# Substitution energy and distance to the site's neighbours for point defects in crystals that contain scandium

For a first look at point defects in crystals that contain scandium, the table shows the substitution energy and distance to the site's neighbours of 12 of them, as calculated with PBE in VASP.

```
crystal     crystal structure                                                             defect  substitution energy (eV)  mean distance to neighbours (Å)
Mg2ScGa3O8                 Cm                                         Al-doped, cell of 28 atoms                     −3.00                             1.87
ScAlO3                    R32                                         Ga-doped, cell of 40 atoms                      2.87                             2.04
ScBiO3                    R3c                                         Fe-doped, cell of 30 atoms                      6.00                             2.10
Sc4InN5                  I4/m                                         Al-doped, cell of 30 atoms                      2.18                             2.18
ScAlGaN3                 P3m1                                         Cd-doped, cell of 36 atoms                      3.36                             2.24
ScN                 rock salt                                         Ga-doped, cell of 32 atoms                      4.33                             2.25
Sc3InN4                  Fmmm                                          C-doped, cell of 32 atoms                      3.50                             2.30
YSc2InN4                I-4m2                                          C-doped, cell of 32 atoms                      3.55                             2.35
ScAlN2                   C2/m                                         Pb-doped, cell of 24 atoms                      6.14                             2.40
ScS                      R-3m  Se-doped, +3% biaxial strain in the (111) plane, cell of 32 atoms                      0.51                             2.76
ScCu2                  I4/mmm                                         Li-doped, cell of 27 atoms                      0.51                             2.76
ScNiSb           half-Heusler                                         Au-doped, cell of 24 atoms                      0.83                             2.78
```

The largest distance to the site's neighbours belongs to Au-doped ScNiSb (2.78 Å), and the smallest to Al-doped Mg2ScGa3O8 (1.87 Å). If you compare the substitution energy with the distance to the site's neighbours, no clear pattern shows up in this table. The 3 crystals that contain oxygen have a mean distance to the site's neighbours of 2.00 Å. For the others, the mean is 2.45 Å.

We treat every defect as neutral, with energies given for atoms exchanged with the pure elements.